## Crystals of space group P4/mmm, volume per atom, density and density of states near the Fermi level

This entry collects volume per atom, density and density of states near the Fermi level of 17 crystals of space group P4/mmm. We calculated everything with r2SCAN+rVV10, using the unnamed plane-wave code.

```
crystal    volume per atom (Å³)  density (g/cm³)  DOS within 0.2 eV of the Fermi level (states/eV per atom)
TaAlC2                   10.420              9.2                                                      0.190
TiTaC2                   10.601              9.9                                                      0.279
SrYFe2O5                 12.078              5.6                                                      0.238
Al5Fe3                   12.164              5.2                                                      0.536
Al2CoRu                  12.269              7.2                                                      0.450
Al3NiCu2                 12.391              6.0                                                      0.207
Al4Ni3Ag                 12.678              6.4                                                      0.322
Al3NiRu2                 12.739              7.4                                                      0.529
MnAl                     13.276              5.1                                                      0.508
CuW                      13.572             15.1                                                      0.652
Al3Co                    13.706              4.2                                                      0.394
GaRh5P                   13.805             10.6                                                      0.673
Ti3Ni2Mo                 14.043              7.0                                                      1.067
Al3NiAg2                 14.491              6.8                                                      0.191
GaPd5P                   14.584             10.3                                                      0.125
Ti3Cu2Mo                 14.666              6.9                                                      1.135
ScAl2GaP4                16.926              3.6                                                      0.248
```

ScAl2GaP4 comes out with the largest volume per atom, 16.926 Å³. The smallest volume per atom belongs to TaAlC2, at 10.420 Å³. We see no clear connection between volume per atom and density of states near the Fermi level for these crystals.